## Crystals that contain iron: degree of spin polarisation near the Fermi level, density of states near the Fermi level and net spin moment per atom

Below you'll find the degree of spin polarisation near the Fermi level, density of states near the Fermi level and net spin moment per atom of 8 crystals that contain iron. Everything was calculated in SIESTA at the LDA level.

```
crystal            degree of spin polarisation (%)  DOS within 0.2 eV of the Fermi level (states/eV per atom)  net moment per atom (μB)
VFeO4 (Cmmm)                                  60.9                                                       0.72                     0.253
MnFe2Ni (P2/m)                                 5.6                                                       1.46                     0.378
Ba2FeI6 (Fm-3m)                               83.1                                                       0.78                     0.440
VFe3 (Cu3Au type)                             22.9                                                       1.08                     0.575
Fe2B (I4/mcm)                                 14.1                                                       1.00                     0.832
FeCoNi (C2/m)                                  5.0                                                       1.45                     1.273
MnFe (CsCl type)                              51.1                                                       1.16                     1.454
Mn2Fe4CoNi (R3m)                               3.1                                                       1.53                     1.467
```

The highest density of states near the Fermi level in the table belongs to Mn2Fe4CoNi, at 1.53 states/eV per atom, and the lowest to VFeO4, at 0.72 states/eV per atom. Density of states near the Fermi level and degree of spin polarisation near the Fermi level mostly pull in opposite directions in this table. MnFe and Fe2B don't follow the trend. The density of states near the Fermi level of MnFe is 1.16 states/eV per atom, that of Fe2B 1.00 states/eV per atom, yet MnFe has the higher degree of spin polarisation near the Fermi level: 51.1 % against 14.1 %. If you split off the 3 crystals that contain nickel, their average density of states near the Fermi level is 1.48 states/eV per atom, compared with 0.95 states/eV per atom for the others.